Effective hole mass and minimum direct gap for a set of crystals that contain oxygen

The table lists the effective hole mass and minimum direct gap of 10 crystals that contain oxygen, calculated with TASK in VASP 6.6.1. Relaxation of the structures was done separately, with r2SCAN.

```
crystal           hole mass (mₑ)  minimum direct gap (eV)
YV2InO8 (I-4)               2.54                    2.889
TeSO6 (R-3)                 2.37                    2.368
Nb2MoO8 (Cmm2)              2.23                    2.382
NbAlO4 (I-4m2)              2.95                    2.657
NbGaO4 (I-4m2)              1.23                    2.914
LuYV2O8 (I-4)               2.33                    3.398
ZrHf2TiO8 (C2/m)            2.15                    3.470
InPO4 (I4_1/amd)            6.71                    5.111
MgHgO2 (R-3m)               1.42                    3.330
MgGaInO4 (Imma)             1.42                    4.161
```

The effective hole mass does not follow the minimum direct gap in any clear way here.